Calculations with CHGNet 0.3.0 in the chgnet package provide the Debye temperature and volume per atom of the 6 crystals that contain beryllium shown in the table below.

| crystal | structure | elastic Debye temperature (K) | volume per atom (Å³) |
|---|---|---|---|
| MgBe2As2 | P-3m1 | 239.5 | 16.206 |
| MgBe2P2 | P-3m1 | 362.9 | 14.403 |
| Be5Au | F-43m | 346.7 | 9.633 |
| MgBe2N2 | P-3m1 | 945.5 | 7.736 |
| Be5Pt | F-43m | 405.0 | 8.923 |
| Be5Pd | F-43m | 514.0 | 9.041 |

Crystals with a larger volume per atom tend, on the whole, to have a lower Debye temperature. One departure concerns MgBe2P2 and Be5Au. With a volume per atom of 14.403 Å³, MgBe2P2 exceeds Be5Au (9.633 Å³), while its Debye temperature, at 362.9 K, is higher than that of Be5Au, at 346.7 K.

The series MgBe2N2 945.5 K, MgBe2P2 362.9 K, MgBe2As2 239.5 K, in which one element descends its group, shows a Debye temperature that decreases throughout. The Debye temperature is highest for MgBe2N2, at 945.5 K, and lowest for MgBe2As2, at 239.5 K.